**Calculated degree of spin polarisation near the Fermi level and maximum atomic spin moment for a set of crystals that contain chromium**

For 7 crystals that contain chromium, the degree of spin polarisation near the Fermi level and maximum atomic spin moment listed in the table are results of calculations carried out with VASP at the PBE level. All crystals were first relaxed at the PBEsol level, and these structures were then used throughout. Unlike the other entries, the mean atomic mass is taken from the formula rather than from the calculations.

| crystal | structure | degree of spin polarisation (%) | mean atomic mass (u) | max. spin moment of an atom (μB) |
|---|---|---|---|---|
| CrCo3Si4 | R3 | 11 | 43 | 0.3 |
| LaCrGe2 | Cmcm | 14 | 84 | 3.1 |
| LaCrSbO | P4/nmm | 32 | 82 | 2.6 |
| Cr4CN3 | Pmmm | 41 | 33 | 2.3 |
| KCrBiO3 | Imm2 | 41 | 58 | 2.7 |
| Cr2InCuSe6 | R3 | 55 | 76 | 2.6 |
| RbCrCuN2 | P-4m2 | 76 | 46 | 2.1 |

In most of these crystals a higher mean atomic mass is matched by a larger maximum atomic spin moment, although this holds as a tendency rather than a rule. A counterexample is provided by LaCrSbO, whose mean atomic mass is higher than that of KCrBiO3 (82 u against 58 u) while its maximum atomic spin moment is smaller (2.6 μB against 2.7 μB). At one end of the range of maximum atomic spin moments stands LaCrGe2 with 3.1 μB, at the other CrCo3Si4 with 0.3 μB.